Density, band gap and width of the top valence band for a set of crystals of space group Fm-3m

This table records the density, band gap and width of the top valence band calculated for 8 crystals of space group Fm-3m. The unnamed code was used with r2SCAN throughout. The mean atomic mass in the table was not a result of the calculations but followed from the formula.

| crystal | density (g/cm³) | band gap (eV) | top valence band width (eV) | mean atomic mass (u) |
|---|---|---|---|---|
| Mg2Sn | 3.60 | 0.20 | 2.8 | 55.77 |
| Mg2Si | 2.00 | 0.45 | 2.7 | 25.56 |
| Cs2AgBiBr6 | 4.83 | 1.67 | 1.2 | 106.21 |
| Mg2FeH6 | 2.85 | 2.48 | 0.7 | 12.28 |
| Cs2PtH6 | 4.29 | 4.25 | 0.5 | 51.88 |
| Rb3AsF6 | 3.66 | 4.59 | 0.5 | 44.53 |
| Rb2InAgF6 | 4.76 | 2.35 | 0.3 | 50.76 |
| Rb3GaF6 | 4.00 | 6.85 | 0.1 | 44.01 |

- The calculated band gap was largest for Rb3GaF6 (6.85 eV) and smallest for Mg2Sn (0.20 eV).
- In most cases, a larger band gap went with a smaller width of the top valence band.
- Cs2PtH6 and Rb2InAgF6 went against this. With a band gap of 4.25 eV, Cs2PtH6 exceeded Rb2InAgF6, at 2.35 eV, yet the width of the top valence band of Cs2PtH6 was 0.5 eV and thus larger than the 0.3 eV of Rb2InAgF6.
- Splitting the table into the 3 crystals that contain magnesium and the rest gave mean band gaps of 1.04 eV and 3.94 eV.